The table lists the calculated volume per atom and density of 8 crystals that contain gold, obtained with PBE in CP2K. The mean atomic mass is not computed but derived from the chemical formula.

```
crystal      structure  volume per atom (Å³)  density (g/cm³)  mean atomic mass (u)
InAuSe2         I4/mcm                  23.8            8.203                 117.4
NiAuSb2          P-3m1                  21.3            9.751                 124.8
ZnNiAuPt         F-43m                  14.5           14.757                 129.0
In5Ag4Au3           Cm                  21.1           10.485                 133.0
AgAuSn2          P-3m1                  24.3            9.248                 135.6
CsKAu2          P4/mmm                  37.1            6.327                 141.5
Au2P       cubic Laves                  19.2           12.220                 141.6
MgAuPb8           C222                  31.3            9.975                 187.9
```

CsKAu2 has the largest volume per atom in the table (37.1 Å³), and ZnNiAuPt has the smallest volume per atom (14.5 Å³). A higher density mostly goes with a smaller volume per atom.

MgAuPb8 runs against this tendency: its density is higher than that of InAuSe2 (9.975 g/cm³ vs. 8.203 g/cm³), but its volume per atom is larger (31.3 Å³ vs. 23.8 Å³). Since density is mean atomic mass over volume per atom, the heavier atoms of MgAuPb8 (187.9 u, compared with 117.4 u for InAuSe2) outweigh its larger volume per atom and make it denser.